Computed density of states near the Fermi level, surface energy and work function of films with (010) faces

This table gives the density of states near the Fermi level, surface energy and work function of 11 films with (010) faces. The values are results of calculations with PBE in GPAW.

| crystal | crystal structure | film | DOS within 0.2 eV of the Fermi level (states/eV per atom) | surface energy (J/m²) | work function (eV) |
|---|---|---|---|---|---|
| ZrHfSi2(010) | P2_1/m | 5.7 Å | 0.40 | 1.79 | 3.76 |
| TaAl(010) | Cmmm | 19.0 Å | 0.55 | 2.01 | 4.10 |
| Zr3CN2(010) | Immm | 6.9 Å | 0.30 | 1.46 | 2.60 |
| TiW(010) | Cmmm | 11.4 Å | 1.45 | 2.40 | 4.56 |
| Ca2ZnPt(010) | Amm2 | 6.3 Å | 0.46 | 0.74 | 3.31 |
| WMo3Si8(010) | Immm | 7.9 Å | 0.49 | 2.29 | 4.44 |
| CoNiGe2(010) | Pmc2_1 | 11.9 Å | 0.39 | 1.79 | 4.40 |
| MoSiGe(010) | Cmmm | 4.0 Å | 1.31 | 1.74 | 4.47 |
| Co2Si(010) | Pnma | 5.6 Å | 1.02 | 2.29 | 4.85 |
| W2MoSi4Ge2(010) | Imm2 | 14.7 Å | 0.49 | 2.18 | 4.84 |
| CaZrGa2Pb2(010) | Amm2 | 8.7 Å | 0.59 | 0.63 | 3.75 |

The surface energy spans a range from 0.63 J/m² for CaZrGa2Pb2(010) to 2.40 J/m² for TiW(010). A trend is visible. Crystals with a higher surface energy mostly show a larger work function.

Not every pair follows this. TaAl(010) has a surface energy of 2.01 J/m², and MoSiGe(010) one of 1.74 J/m². The work function of TaAl(010) is smaller, however, at 4.10 eV compared with 4.47 eV. We may divide the table into two groups. The 3 crystals that contain tungsten have a mean surface energy of 2.29 J/m². The others have one of 1.56 J/m².